# Table of distance to the site's neighbours, substitution energy and density of states near the Fermi level for point defects in crystals that contain silver

This table gives distance to the site's neighbours, substitution energy and density of states near the Fermi level for 9 point defects in crystals that contain silver. Calculations done in VASP at the PBE level.

```
crystal      crystal structure                                                               defect  mean distance to neighbours (Å)  substitution energy (eV)  DOS within 0.4 eV of the Fermi level (states/eV per atom)
InAg                   WC type                                           Au-doped, cell of 36 atoms                             3.15                      -0.2                                                       0.34
MgAg                    P4/mmm  Pt-doped, +1.5% biaxial strain in the (001) plane, cell of 32 atoms                             3.04                      -1.3                                                       0.32
KAgMo2C2                 P-6m2                                           Cu-doped, cell of 24 atoms                             3.03                       0.2                                                       0.66
Ta2Al5Ag                P4/mmm                                           Pt-doped, cell of 32 atoms                             2.96                      -2.1                                                       0.47
LiAg                      R-3m                                           Zn-doped, cell of 32 atoms                             2.84                       0.0                                                       0.34
ZnAg2                   I4/mmm                                           Li-doped, cell of 27 atoms                             2.83                      -0.5                                                       0.26
AgSnSe2                   R-3m                                            S-doped, cell of 28 atoms                             2.80                       0.1                                                       0.28
Ta2Ag2Te3S3               Amm2                                           Cd-doped, cell of 30 atoms                             2.67                       0.0                                                       0.21
AgOsS3                     R3c                                            W-doped, cell of 30 atoms                             2.43                      -1.2                                                       0.65
```

For substitution energy, Cu-doped KAgMo2C2 is at the top with 0.2 eV and Pt-doped Ta2Al5Ag at the bottom with -2.1 eV. Substitution energy and distance to the site's neighbours do not follow each other here in any clear way.